Maximum atomic spin moment and ionisation energy of films that contain oxygen

Here are the maximum atomic spin moment and ionisation energy of 9 films that contain oxygen, as obtained from HSE06 calculations with the unnamed plane-wave code. Before these calculations, the structures had been relaxed with r2SCAN.

| crystal | crystal structure | film | max. spin moment of an atom (μB) | ionisation energy (eV) |
|---|---|---|---|---|
| Ba3IrO6(010) | C2/m | 6.0 Å | 1.31 | 4.4 |
| Mg4NiO5(100) | C2/m | 17.1 Å | 1.73 | 4.1 |
| VO2(100) | Pnma | 9.3 Å | 0.94 | 7.0 |
| Sr2FeO3(001) | Immm | 12.4 Å | 3.53 | 2.4 |
| TaCrO4(110) | I4_1md | 4.6 Å | 2.39 | 7.8 |
| Sr2FeCuSO3(100) | P4/nmm | 9.6 Å | 4.05 | 3.7 |
| CaVO3(100) | Pnma | 8.0 Å | 0.97 | 5.4 |
| Ba2FeBiO6(110) | Fm-3m | 5.8 Å | 2.48 | 6.4 |
| Nb2Cu3O8(010) | P-1 | 4.8 Å | 0.75 | 9.4 |

The ionisation energy ranges from 2.4 eV for Sr2FeO3(001) up to 9.4 eV for Nb2Cu3O8(010). There is a tendency for the maximum atomic spin moment to be smaller where the ionisation energy is higher. The trend breaks for TaCrO4(110) and CaVO3(100). Although TaCrO4(110) has the higher ionisation energy of the two (7.8 eV and 5.4 eV), its maximum atomic spin moment is larger, at 2.39 μB against 0.97 μB. Split the table into the 3 crystals that contain iron and the others: the mean ionisation energy is 4.2 eV for the first group and 6.3 eV for the second.